**Table of minimum direct gap, mean nearest-neighbour distance and density for crystals that contain carbon**

Here we give the minimum direct gap, mean nearest-neighbour distance and density of 8 crystals that contain carbon. The values come from PBEsol calculations in the unnamed plane-wave code. The mean atomic mass needs no calculation. The formula fixes it.

```
crystal,structure,minimum direct gap (eV),mean atomic mass (u),mean nearest-neighbour distance (Å),density (g/cm³)
BC2N,P222_1,2.00,12.21,1.55,3.5
Si3C5,P-43m,1.27,18.04,1.73,3.3
CaSbCN,R3m,0.69,46.96,1.74,3.5
CuCNO,Cm,2.67,26.39,1.37,3.2
Si4GeC,P-1,0.45,32.83,1.99,3.3
CuBC4N4,P-43m,3.44,17.84,1.28,1.9
Si7GeC8,Pm,1.94,22.83,1.89,3.6
HfAlCN,P3m1,0.22,57.87,2.14,8.7
```

- In most cases, a crystal with a larger mean nearest-neighbour distance has a smaller minimum direct gap. This is a tendency, not a law.
- Si3C5 and Si7GeC8 are a counterexample. With 1.89 Å against 1.73 Å, Si7GeC8 has the larger mean nearest-neighbour distance. But its minimum direct gap is larger: 1.94 eV, against 1.27 eV for Si3C5.
- The mean nearest-neighbour distance is largest for HfAlCN (2.14 Å) and smallest for CuBC4N4 (1.28 Å).